Progress table: density of states near the Fermi level, maximum atomic spin moment and change in volume per atom of point defects in crystals that contain cobalt

In this round I calculated density of states near the Fermi level, maximum atomic spin moment and change in volume per atom for 7 point defects in crystals that contain cobalt using VASP 6.6.1 with PBEsol, and I list the values here.

| crystal | crystal structure | defect | DOS within 0.4 eV of the Fermi level (states/eV per atom) | max. spin moment of an atom (μB) | change in volume (%) |
|---|---|---|---|---|---|
| MnCo2Si | Heusler | Ge-doped, cell of 32 atoms | 0.389 | 3.0 | 0.640 |
| Co | fcc | 3.7% Ni | 1.146 | 1.6 | −0.126 |
| TiAl2Co2 | I4mm | 25% Ge | 0.777 | 0.2 | 0.368 |
| Co2NiPt | P3m1 | 11.1% Fe | 0.980 | 2.6 | −1.298 |
| Zn2Co3 | P3m1 | 5.56% Al | 0.894 | 1.5 | 0.845 |
| CoCu | NiAs type | Pd-doped, cell of 36 atoms | 1.025 | 1.5 | 1.121 |
| FeCoNiPt | Pmmm | 12.5% Al | 0.860 | 2.8 | 0.754 |

As far as these results go, there is no clear link between maximum atomic spin moment and change in volume per atom. Pd-doped CoCu comes out with the largest change in volume per atom in the table, 1.121 %, while the smallest change in volume per atom, −1.298 %, belongs to Co2NiPt with 11.1% Fe.